The table below lists the change in volume per atom and distance to the site's neighbours of 7 point defects in crystals that contain thorium, all calculated with r2SCAN in the unnamed plane-wave code.

```json
[
  {"crystal": "ThGeSe", "crystal structure": "I4/mmm", "defect": "Ga-doped, cell of 30 atoms", "change in volume (%)": 0.099, "mean distance to neighbours (Å)": 2.98},
  {"crystal": "Th3Y", "crystal structure": "Cu3Au type", "defect": "La-doped, cell of 32 atoms", "change in volume (%)": 0.393, "mean distance to neighbours (Å)": 3.62},
  {"crystal": "Th2Zn", "crystal structure": "I4/mcm", "defect": "25% Cd", "change in volume (%)": 2.655, "mean distance to neighbours (Å)": 2.78},
  {"crystal": "ThSiS", "crystal structure": "I4/mmm", "defect": "Al-doped, cell of 30 atoms", "change in volume (%)": 0.510, "mean distance to neighbours (Å)": 2.96},
  {"crystal": "ThSnI6", "crystal structure": "P-31c", "defect": "Sc-doped, cell of 32 atoms", "change in volume (%)": -3.843, "mean distance to neighbours (Å)": 2.90},
  {"crystal": "ThPtSn", "crystal structure": "half-Heusler", "defect": "Zr-doped, cell of 24 atoms", "change in volume (%)": -2.124, "mean distance to neighbours (Å)": 2.79},
  {"crystal": "ThPt2", "crystal structure": "cubic Laves", "defect": "Lu-doped, cell of 24 atoms", "change in volume (%)": -1.055, "mean distance to neighbours (Å)": 3.24}
]
```

In terms of distance to the site's neighbours, the table spans from Th2Zn with 25% Cd, at 2.78 Å, up to La-doped Th3Y, at 3.62 Å. Knowing the change in volume per atom of a crystal in this set says little about its distance to the site's neighbours.